Ionisation energy, band gap and electron affinity of films with (111) faces

Each of the 8 films with (111) faces below appears with its ionisation energy, band gap and electron affinity. The values come from calculations with r2SCAN in GPAW 26.7.0. The structures we use had previously been relaxed with a different method, PBE.

```
crystal     crystal structure                    film  ionisation energy (eV)  band gap (eV)  electron affinity (eV)
C(111)                diamond        18.6 Å, H-capped                     3.5            3.0                   0.483
Ge(111)               diamond        13.3 Å, H-capped                     4.6            0.5                   4.102
CsRbS(111)                  –  9 Å, Cs at the surface                     2.5            2.0                   0.561
SrH2(111)            fluorite                  10.2 Å                     4.4            2.0                   2.353
RbNaS(111)                  –  9 Å, Na at the surface                     4.3            2.1                   2.198
Li2O(111)        antifluorite                   8.0 Å                     4.1            3.4                   0.738
Rb2S(111)                   –  9 Å, Rb at the surface                     3.0            2.2                   0.818
RbKS(111)                   –   9 Å, K at the surface                     3.4            2.3                   1.101
```

Ge(111) has the largest electron affinity in the table, 4.102 eV, and C(111) the smallest, 0.483 eV. A larger electron affinity usually goes with a higher ionisation energy, although the trend is not strict. Compare Rb2S(111) with C(111): the electron affinity of Rb2S(111), 0.818 eV, exceeds that of C(111), 0.483 eV, yet the ionisation energy of Rb2S(111), 3.0 eV, is lower than the 3.5 eV of C(111).